**Summary of mean nearest-neighbour distance, surface energy, work function and density of states near the Fermi level for films with (11-20) faces that contain silicon**

This memo covers 11 films with (11-20) faces that contain silicon. Their mean nearest-neighbour distance, surface energy, work function and density of states near the Fermi level were calculated with VASP using PBEsol, and the results are tabulated below.

| crystal | crystal structure | film | mean nearest-neighbour distance (Å) | surface energy (J/m²) | work function (eV) | DOS within 0.2 eV of the Fermi level (states/eV per atom) |
|---|---|---|---|---|---|---|
| MgAl2Si2(11-20) | P-3m1 | 8.1 Å | 2.540 | 0.995 | 4.3 | 0.126 |
| Ga2CuSiN4(11-20) | P-6m2 | 6.4 Å | 1.835 | 1.804 | 5.3 | 0.321 |
| TaAlSiC(11-20) | R3m | 4.5 Å | 2.167 | 2.196 | 4.1 | 0.353 |
| Si3C(11-20) | R3m | 4.9 Å | 1.979 | 1.177 | 5.1 | 0.354 |
| BaSi2(11-20) | P6/mmm | 12.3 Å | 2.714 | 0.489 | 3.1 | 0.380 |
| CoCuSi4(11-20) | R-3m | 3.8 Å | 2.307 | 1.421 | 4.6 | 0.384 |
| CaSi2(11-20) | R-3m | 9.5 Å | 2.555 | 1.185 | 3.7 | 0.492 |
| SiSn(11-20) | NiAs type | 5.7 Å | 2.724 | 0.707 | 4.5 | 0.551 |
| TiNiSi4(11-20) | R-3m | 5.5 Å | 2.324 | 1.703 | 4.7 | 0.591 |
| CaMgSi(11-20) | P-6m2 | 4.6 Å | 2.767 | 0.839 | 3.3 | 0.605 |
| Ce2NiSi3(11-20) | P-6m2 | 6.0 Å | 2.496 | 1.603 | 3.7 | 1.653 |

- A larger mean nearest-neighbour distance tends to go with a lower surface energy, although not in every case.
- Compare TiNiSi4(11-20) with Si3C(11-20): mean nearest-neighbour distance 2.324 Å against 1.979 Å, surface energy 1.703 J/m² against 1.177 J/m². Here the larger mean nearest-neighbour distance comes with a higher surface energy, contrary to the tendency.
- For surface energy, the extremes are TaAlSiC(11-20) at 2.196 J/m² and BaSi2(11-20) at 0.489 J/m², the former being the highest and the latter the lowest in the table.